For 15 crystals that contain silicon, the density and volume per atom were calculated with Tersoff using LAMMPS 22 Jul 2025, and the values are given below. Unlike the other columns, the mean atomic mass follows directly from the formula.

| crystal | density (g/cm³) | mean atomic mass (u) | volume per atom (Å³) |
|---|---|---|---|
| SiO2 (Fd-3m) | 1.8 | 20 | 18.2 |
| SiGe (zinc blende) | 3.9 | 50 | 21.3 |
| SiGe3 (P2_1/m) | 4.7 | 61 | 21.9 |
| SiO2 (C2/c) | 2.1 | 20 | 16.0 |
| Si6Ge (R3m) | 2.8 | 34 | 20.4 |
| SiO2 (P2_1) | 2.1 | 20 | 15.7 |
| Si11C (Pm) | 2.5 | 27 | 18.0 |
| Si5Ge3 (P1) | 3.9 | 45 | 19.3 |
| SiO2 (Pna2_1) | 2.1 | 20 | 15.8 |
| Si5C (P-6m2) | 2.6 | 25 | 16.3 |
| SiGe2 (P3m1) | 4.4 | 58 | 21.7 |
| SiGe (Iba2) | 4.3 | 50 | 19.6 |
| Si7C5 (P3m1) | 3.1 | 21 | 11.6 |
| Si9C (Cm) | 2.5 | 26 | 17.5 |
| Si3C (Imm2) | 2.8 | 24 | 14.5 |

The lowest density was calculated for SiO2 (Fd-3m) and the highest for SiGe3, with values of 1.8 g/cm³ and 4.7 g/cm³ respectively. A tendency is seen for the mean atomic mass to rise with the density: a higher density mostly goes with a higher mean atomic mass. This tendency is not followed by Si7C5 and Si11C. Although Si7C5 has the higher density (3.1 g/cm³, compared with 2.5 g/cm³ for Si11C), its mean atomic mass of 21 u is lower than the 27 u of Si11C. Heavier atoms are found in Si11C than in Si7C5, yet Si11C is the less dense. Density equals the mean atomic mass divided by the volume per atom, and the volume per atom of Si11C, 18.0 Å³, is sufficiently larger than that of Si7C5, 11.6 Å³, to explain this. Si3C and Si9C also depart from the tendency. Although a higher density is obtained for Si3C (2.8 g/cm³, compared with 2.5 g/cm³ for Si9C), its mean atomic mass of 24 u is lower than the 26 u found for Si9C. Si9C is the less dense of the two, although its atoms are heavier. This is explained by the room they take up: the volume per atom is 17.5 Å³ for Si9C, against 14.5 Å³ for Si3C. Since density is the mean atomic mass divided by the volume per atom, the larger volume outweighs the higher mass. The mean density is 4.0 g/cm³ for the 6 crystals that contain germanium and 2.4 g/cm³ for all others.